Calculated lattice parameter c, Young's modulus, elastic constant C12 and Debye temperature of crystals of space group P-6m2 that contain iodine

For 7 crystals of space group P-6m2 that contain iodine, the lattice parameter c, Young's modulus, elastic constant C12 and Debye temperature were calculated with PET-MAD-S 1.6 using UPET 0.3.1, and the results are given below.

| crystal | c (Å) | Young's modulus (GPa) | C12 (GPa) | elastic Debye temperature (K) |
|---|---|---|---|---|
| KSr2AsI2 | 12.85 | 29.14 | 20 | 167 |
| CsSr2AsI2 | 13.48 | 21.27 | 18 | 132 |
| ScV2IN2 | 9.63 | 180.62 | 86 | 473 |
| ScCu2IN2 | 9.29 | 95.75 | 102 | 326 |
| RbSr2AsI2 | 13.13 | 25.60 | 20 | 150 |
| NaSr2AsI2 | 12.39 | 25.28 | 21 | 154 |
| Cs3IBr2 | 13.71 | 11.50 | 8 | 98 |

Of all entries, ScV2IN2 has the highest Young's modulus, 180.62 GPa, and Cs3IBr2 the lowest, 11.50 GPa. Where the Debye temperature is higher, the Young's modulus is usually higher too. Against this tendency, NaSr2AsI2 combines a higher Debye temperature than RbSr2AsI2 (154 K against 150 K) with a Young's modulus that is lower (25.28 GPa against 25.60 GPa). Replacing one element by the next in its group does not move the Young's modulus in one direction: NaSr2AsI2 25.28 GPa, KSr2AsI2 29.14 GPa, RbSr2AsI2 25.60 GPa, CsSr2AsI2 21.27 GPa.